Computed values of density, formation energy and mean nearest-neighbour distance for crystals that contain chromium

The following table gives the calculated density, formation energy and mean nearest-neighbour distance of 12 crystals that contain chromium. The calculations were carried out with r2SCAN in VASP 6.6.1.

```
crystal	structure	density (g/cm³)	formation energy (eV/atom)	mean nearest-neighbour distance (Å)
Cr3Pt	P6_3/mmc	11.6	0.227	2.4552
ZrCr2	P6_3/mmc	7.3	0.201	2.6179
NbCr2	cubic Laves	8.0	0.155	2.5788
Cr6C5	C2/m	6.1	0.111	1.8887
TiCr2	P6_3/mmc	6.4	0.098	2.5132
CrN	P6_3mc	6.7	-0.511	1.9726
ThCr2B6	Immm	7.8	-0.545	1.9570
NbCrN	P4/nmm	7.9	-0.828	2.0802
Nb2CrN3	P-6m2	7.7	-0.975	2.1550
Ti2Cr2CuAgS8	Imm2	4.1	-1.104	2.3584
CrMoO6	P4/mmm	4.0	-1.546	1.8332
CrW2MoO12	I4/mmm	5.5	-1.896	1.8436
```

The values of the formation energy extend from −1.896 eV/atom, obtained for CrW2MoO12, up to 0.227 eV/atom, obtained for Cr3Pt. As a rule, though not without exceptions, the crystals with the larger mean nearest-neighbour distances are also those with the higher formation energies. Comparison of Ti2Cr2CuAgS8 with Cr6C5 shows a departure from this pattern. The mean nearest-neighbour distance of Ti2Cr2CuAgS8 is larger (2.3584 Å compared with 1.8887 Å), whereas its formation energy is lower (−1.104 eV/atom compared with 0.111 eV/atom).